Crystals with the zinc-blende structure, calculated formation energy, band gap and lattice parameter a

The table lists formation energy, band gap and lattice parameter a for 7 crystals with the zinc-blende structure, calculated with optB86b-vdW in VASP.

| crystal | formation energy (eV/atom) | band gap (eV) | a (Å) |
|---|---|---|---|
| BeS | −1.243 | 3.1 | 4.868 |
| AlAs | −0.492 | 1.5 | 5.709 |
| SiGe | 0.038 | 0.6 | 5.567 |
| GaAs | −0.315 | 0.2 | 5.706 |
| TaN | −0.819 | 0.0 | 4.743 |
| SnAs | 0.149 | 0.0 | 6.404 |
| InAs | −0.182 | 0.0 | 6.144 |

As lattice parameter a rises, formation energy mostly rises too. AlAs and SiGe break the pattern. The lattice parameter a of AlAs is larger (5.709 Å against 5.567 Å), but its formation energy is lower (−0.492 eV/atom against 0.038 eV/atom). Of all entries, SnAs has the largest lattice parameter a (6.404 Å) and TaN the smallest (4.743 Å).